# Table of volume per atom and Poisson's ratio for crystals of space group Imm2

This entry records volume per atom and Poisson's ratio of 8 crystals of space group Imm2. The values were calculated with PET-OMAD-S, using UPET.

```
crystal    volume per atom (Å³)  Poisson's ratio
Si9Ge                      20.3             0.26
Sc2GeSeS3                  20.6             0.25
Si7C3                      13.5             0.24
YSc2In3N6                  12.4             0.25
Si9Pb                      21.5             0.28
ZnCdHgTe3                  32.2             0.34
GaIn4As5                   27.1             0.29
Ga3AsPN                    17.6             0.28
```

Where the Poisson's ratio was higher, the volume per atom was mostly larger too. Against this tendency, Ga3AsPN had a higher Poisson's ratio than Sc2GeSeS3 (0.28 and 0.25) but a smaller volume per atom (17.6 Å³ and 20.6 Å³). The volume per atom ranged from 12.4 Å³ for YSc2In3N6 to 32.2 Å³ for ZnCdHgTe3.